Calculated values of surface energy and work function for films with (11-20) faces that contain antimony

The table collects the calculated surface energy and work function of 10 films with (11-20) faces that contain antimony, obtained with PBE as implemented in CP2K 2026.2.

```
crystal            crystal structure    film  surface energy (J/m²)  work function (eV)
LuY2Ni3Sb3(11-20)               P3m1   6.7 Å                    1.3               3.728
CrSb(11-20)                NiAs type   8.0 Å                    1.0               4.675
MnSb(11-20)                NiAs type   6.1 Å                    0.9               4.397
CaZrSb2(11-20)                  R-3m   6.3 Å                    0.9               3.987
NiPdBiSb(11-20)                 P3m1   6.2 Å                    0.8               4.465
BaPtSb(11-20)                  P-6m2   4.6 Å                    0.5               3.382
Cd2AgAuSb2(11-20)                R3m   9.4 Å                    0.4               4.332
HfZnSb2(11-20)                   R3m   6.8 Å                    0.4               4.679
TlSbTe2(11-20)                  R-3m  11.2 Å                    0.3               4.268
ScSb3Te2Se(11-20)                R3m   6.2 Å                    0.1               4.615
```

The work function is largest for HfZnSb2(11-20) (4.679 eV) and smallest for BaPtSb(11-20) (3.382 eV). The work function and the surface energy do not appear to be related in any systematic way here.